Each of the 16 films with (11-20) faces in the table was calculated with PW91 using SIESTA, and the columns give their electron affinity, band gap and ionisation energy. These calculations start from structures relaxed with PBEsol, not with the method used for the properties themselves.

```
crystal             crystal structure    film  electron affinity (eV)  band gap (eV)  ionisation energy (eV)
HgCdSe2(11-20)                   P3m1   4.3 Å                     3.5            2.1                    5.60
AlBN2(11-20)                      R3m   8.5 Å                     2.6            2.4                    5.02
Al2PN(11-20)                     P3m1   3.5 Å                     3.0            2.6                    5.66
TiSiC2(11-20)                  P6_3mc   6.4 Å                     3.4            0.8                    4.19
Mg3HgTe3S(11-20)                 P3m1   6.7 Å                     3.2            2.2                    5.40
Pb5Te2Se2S(11-20)                 R3m   6.6 Å                     3.9            0.6                    4.46
CdGeN2(11-20)                    P3m1   6.6 Å                     4.8            0.3                    5.07
MgSe(11-20)                  wurtzite   6.3 Å                     3.0            3.0                    5.99
AlInSe3(11-20)                    R3c  10.0 Å                     4.9            0.9                    5.73
Sc2O3(11-20)                      R3m   5.1 Å                     1.9            3.6                    5.51
Pb5TeSeS3(11-20)                  R3m   6.4 Å                     3.8            0.6                    4.42
LaYO3(11-20)                     P3m1   3.8 Å                     0.9            3.3                    4.21
Ga2AsN(11-20)                    P3m1   5.4 Å                     4.4            0.6                    5.01
Mg2Zn3Se2S3(11-20)                R3m   3.9 Å                     2.9            3.3                    6.18
Cd5SeS4(11-20)                    R3m   4.2 Å                     3.5            2.3                    5.83
KNaI2(11-20)                     R-3m   4.7 Å                     1.3            4.0                    5.38
```

Crystals with a larger electron affinity tend to have a smaller band gap, although the trend is not without exceptions. AlInSe3(11-20) and Pb5Te2Se2S(11-20) show that the rule can fail. The electron affinity is larger for AlInSe3(11-20) (4.9 eV) than for Pb5Te2Se2S(11-20) (3.9 eV), whereas the band gap is larger for AlInSe3(11-20) (0.9 eV) than for Pb5Te2Se2S(11-20) (0.6 eV). The 3 crystals that contain tellurium have a mean band gap of 1.1 eV, compared with 2.2 eV for the rest. The largest band gap in the table belongs to KNaI2(11-20) (4.0 eV), the smallest to CdGeN2(11-20) (0.3 eV).